## Table of minimum direct gap, static permittivity and refractive index for crystals that contain oxygen

The table below lists the minimum direct gap, static permittivity and refractive index of 8 crystals that contain oxygen, as I calculated them with PBEsol in VASP.

\begin{tabular}{lrrr}
\hline
crystal & minimum direct gap (eV) & static relative permittivity & long-wavelength refractive index \\
\hline
NbBO4 (I4\_1/amd) & 2.79 & 16.8 & 2.4 \\
Hf2TiGeO8 (P2) & 3.09 & 16.4 & 2.2 \\
Sr2NbAlO6 (Fm-3m) & 3.03 & 27.0 & 2.2 \\
Sc3InO6 (Cm) & 3.64 & 19.4 & 2.2 \\
Ba2MgWO6 (Fm-3m) & 2.92 & 21.4 & 2.1 \\
Sr6HfO8 (Fm-3m) & 3.66 & 14.3 & 1.9 \\
CaH12Br2O6 (P321) & 4.15 & 7.8 & 1.7 \\
RbTcO4 (I4\_1/a) & 3.58 & 5.5 & 1.7 \\
\hline
\end{tabular}

As a rule, the minimum direct gap falls as the refractive index rises in this table, though not in every case. One deviation concerns Hf2TiGeO8 and Ba2MgWO6: with 2.2 against 2.1, Hf2TiGeO8 has the higher refractive index, yet its minimum direct gap, 3.09 eV, is larger than the 2.92 eV of Ba2MgWO6.